**Volume per atom, minimum direct gap and formation energy across crystals of two elements, computed values**

For 7 crystals of two elements we computed the volume per atom, minimum direct gap and formation energy with HSE06 in the unnamed plane-wave code, and the results are collected in the table.

```
crystal  structure  volume per atom (Å³)  minimum direct gap (eV)  formation energy (eV/atom)
SiSn          P3m1                27.100                    0.917                       0.153
Sn2Te5        C2/m                36.638                    1.114                      -0.096
SnS2         Fd-3m                23.597                    2.265                      -0.430
TeO3          R-3c                11.539                    3.015                      -0.778
In2O3         R-3c                12.683                    2.781                      -1.606
GeO2      P4_12_12                15.617                    5.497                      -1.680
Ga2O3         Pbcn                 9.363                    4.485                      -1.865
```

The largest volume per atom belongs to Sn2Te5 (36.638 Å³), the smallest volume per atom to Ga2O3 (9.363 Å³). The volume per atom and the formation energy broadly move together here. Where the volume per atom is larger, the formation energy is mostly higher too. An example that breaks the trend is GeO2, which has a larger volume per atom than TeO3 (15.617 Å³ and 11.539 Å³) but a formation energy that is lower (-1.680 eV/atom and -0.778 eV/atom). If we split the table into the 4 crystals that contain oxygen and the rest, the mean volume per atom comes out at 12.300 Å³ and 29.112 Å³ respectively.